# The maximum zone-centre phonon frequency without LO shift and elastic constant C44 of crystals of space group R-3m

For 13 crystals of space group R-3m, the table gives the maximum zone-centre phonon frequency without LO shift and elastic constant C44 as calculated with PBEsol. The calculations were run in GPAW.

| crystal | max. phonon at Γ, no LO shift (cm⁻¹) | C44 (GPa) |
|---|---|---|
| K4BeSb2 | 714 | 2.66 |
| LaAgF4 | 399 | 10.86 |
| Sr2PCl | 244 | 20.56 |
| Mg3Sn2S2 | 370 | 1.87 |
| BaPbS2 | 232 | 41.40 |
| CsLaTe2 | 140 | 17.59 |
| SnPbTe2 | 109 | 48.99 |
| SiSn | 447 | 32.48 |
| RbBiTe2 | 129 | 18.66 |
| TiTaGe2 | 286 | 105.13 |
| Sn2SeO3 | 532 | 45.12 |
| TiTaSi2 | 396 | 106.58 |
| CsLuF4 | 471 | 27.35 |

At 714 cm⁻¹, the maximum zone-centre phonon frequency without LO shift of K4BeSb2 is the highest in this set, while SnPbTe2 has the lowest maximum zone-centre phonon frequency without LO shift, 109 cm⁻¹. Knowing the elastic constant C44 of a crystal in this set says little about its maximum zone-centre phonon frequency without LO shift.